Density of states near the Fermi level and Fermi velocity of crystals of space group P4/mmm

For 7 crystals of space group P4/mmm we calculated density of states near the Fermi level and Fermi velocity with r2SCAN, using the unnamed plane-wave code, and collected the results in the table. Mean atomic masses are listed for reference. They follow from the formula alone.

| crystal | DOS within 0.2 eV of the Fermi level (states/eV per atom) | mean atomic mass (u) | mean Fermi velocity (×10⁵ m/s) |
|---|---|---|---|
| Ti2TaBi | 0.763 | 121 | 3.3 |
| V3Mo | 1.423 | 62 | 3.8 |
| MnAl2Ni | 0.454 | 42 | 4.9 |
| TiGa3 | 0.599 | 64 | 4.9 |
| ZrVB2 | 0.362 | 41 | 6.6 |
| CdSnS2 | 0.158 | 74 | 6.9 |
| InAg2Ge | 0.324 | 101 | 11.0 |

There is a tendency for the density of states near the Fermi level to be lower in crystals whose Fermi velocity is higher. Compare V3Mo with Ti2TaBi. With 3.8 ×10⁵ m/s, V3Mo has a higher Fermi velocity than Ti2TaBi (3.3 ×10⁵ m/s), and still its density of states near the Fermi level of 1.423 states/eV per atom is higher than that of Ti2TaBi, which is 0.763 states/eV per atom. The density of states near the Fermi level ranges from 0.158 states/eV per atom for CdSnS2 up to 1.423 states/eV per atom for V3Mo.